## A table of crystals that contain indium with their band gap, formation energy and effective electron mass

For 10 crystals that contain indium, the band gap, formation energy and effective electron mass given below were calculated with PBE using GPAW 26.7.0.

| crystal | band gap (eV) | formation energy (eV/atom) | electron mass (mₑ) |
|---|---|---|---|
| InTl2CuCl6 (P-3m1) | 1.2 | -0.94 | 0.7 |
| ScInCu2O4 (P312) | 1.2 | -1.72 | 0.6 |
| InF3 (ReO3 type) | 3.7 | -2.49 | 0.4 |
| AlInAg2O4 (P1) | 0.8 | -1.44 | 0.4 |
| Y3Sc2InN6 (P3m1) | 0.5 | -1.40 | 0.3 |
| In2HgAs2Br2 (C2) | 1.3 | -0.35 | 0.3 |
| LiInTe2 (I4/mcm) | 0.5 | -0.49 | 0.2 |
| CuInS2 (R-3m) | 0.8 | -0.40 | 0.2 |
| Na2In2SeO3 (Imm2) | 0.3 | -1.25 | 0.1 |
| Al2InSbAs2 (I-4m2) | 0.5 | -0.28 | 0.1 |

Comparing any two crystals, the one with the larger band gap usually has the larger effective electron mass too. The tendency does not hold for InF3 and InTl2CuCl6. Although InF3 has the larger band gap, 3.7 eV compared with 1.2 eV, its effective electron mass of 0.4 mₑ is smaller than the 0.7 mₑ of InTl2CuCl6. InF3 has the largest band gap in the table, 3.7 eV, and Na2In2SeO3 the smallest, 0.3 eV.

Some of the crystals here exist only on paper. Calculations of this type do not decide whether they can be made.